Minimum direct gap, ionisation energy and electron affinity for a set of films that contain magnesium

The table below lists the minimum direct gap, ionisation energy and electron affinity of 10 films that contain magnesium. I calculated all values with PBE in CP2K 2026.2. Before these calculations, I relaxed the crystal structures with a different method, r2SCAN.

```
crystal          crystal structure    film  minimum direct gap (eV)  ionisation energy (eV)  electron affinity (eV)
MgSiN2(11-20)                 R-3m   8.5 Å                    2.497                    4.82                   2.322
LiMgAs(110)           half-Heusler   8.8 Å                    1.516                    4.70                   3.183
MgTi2O5(001)                  Cmcm   5.0 Å                    3.051                    6.03                   3.300
MgSe(110)              zinc blende   4.2 Å                    3.201                    6.60                   3.481
Sr2MgWO6(100)                 I4/m  11.1 Å                    1.912                    5.46                   3.543
MgZnSe2(11-20)                P3m1  10.4 Å                    2.291                    5.89                   3.598
MgTiO3(001)                   C2/m  12.7 Å                    2.934                    6.64                   3.745
CaMg2Sb2(10-11)              P-3m1  10.6 Å                    1.114                    4.96                   3.848
MgCdS2(11-20)                 R-3m  15.2 Å                    0.827                    5.18                   4.351
MgC2(001)                   I4/mmm  11.2 Å                    2.641                    6.92                   4.528
```

A larger minimum direct gap tends to come with a higher ionisation energy here, although the pattern is not strict. There are exceptions, such as MgSiN2(11-20) and Sr2MgWO6(100): MgSiN2(11-20) has the larger minimum direct gap (2.497 eV against 1.912 eV), yet its ionisation energy is lower (4.82 eV against 5.46 eV). The highest ionisation energy in the table belongs to MgC2(001) (6.92 eV), the lowest to LiMgAs(110) (4.70 eV).